# Table of mean nearest-neighbour distance and formation energy for crystals of space group P6_3/mmc that contain carbon

The table below lists the mean nearest-neighbour distance and formation energy of 9 crystals of space group P6_3/mmc that contain carbon, all calculated with LDA in VASP.

| crystal | mean nearest-neighbour distance (Å) | formation energy (eV/atom) |
|---|---|---|
| TiNb2C | 2.361 | -0.2548 |
| SiC | 1.774 | 0.3569 |
| Cr2AlC | 2.102 | -0.2377 |
| GeC | 1.860 | 0.9755 |
| ZrNb2C | 2.407 | -0.2804 |
| SnC | 2.055 | 1.4179 |
| Cr2GaC | 2.096 | -0.2135 |
| Cr2GeC | 2.098 | -0.1713 |
| HfNb2C | 2.403 | -0.2865 |

Among these crystals, SiC has the smallest mean nearest-neighbour distance, 1.774 Å, while ZrNb2C has the largest mean nearest-neighbour distance, 2.407 Å. Crystals with a larger mean nearest-neighbour distance tend to have a lower formation energy, though this is not a strict rule. Compare SnC with SiC. Although SnC has a larger mean nearest-neighbour distance (2.055 Å versus 1.774 Å), its formation energy is higher (1.4179 eV/atom versus 0.3569 eV/atom). Not every group series gives a simple trend. In TiNb2C 2.361 Å, ZrNb2C 2.407 Å, HfNb2C 2.403 Å one element moves down its group, but the mean nearest-neighbour distance changes direction along the way.